### A table of distance to the site's neighbours and density of states near the Fermi level for point defects in crystals that contain tin

This table gathers 7 point defects in crystals that contain tin and gives the distance to the site's neighbours and density of states near the Fermi level of each, as PBEsol predicts them in Quantum ESPRESSO.

```
crystal      crystal structure                      defect  mean distance to neighbours (Å)  DOS within 0.4 eV of the Fermi level (states/eV per atom)
Si3Ge2Sn2C3               P3m1   B-doped, cell of 30 atoms                            1.940                                                       0.07
Ag3Sn                     Pmmn                      25% Sb                            2.968                                                       0.25
LaSn3               Cu3Au type  As-doped, cell of 32 atoms                            3.304                                                       0.56
NaSn5                  P-42_1m                      10% Cd                            2.901                                                       0.46
BaSn5                   P6/mmm                    3.33% Ge                            2.931                                                       0.45
SnC                       P3m1                     16.7% N                            1.511                                                       0.22
Sc2SnS4                 P4/mmm                     12.5% N                            2.389                                                       0.27
```

Crystals with a higher density of states near the Fermi level mostly have a larger distance to the site's neighbours as well. Compare NaSn5 with 10% Cd with Ag3Sn with 25% Sb. The density of states near the Fermi level is higher for NaSn5 with 10% Cd, 0.46 states/eV per atom against 0.25 states/eV per atom, and still the distance to the site's neighbours of NaSn5 with 10% Cd is smaller: 2.901 Å against 2.968 Å. The density of states near the Fermi level ranges from 0.07 states/eV per atom for B-doped Si3Ge2Sn2C3 up to 0.56 states/eV per atom for As-doped LaSn3.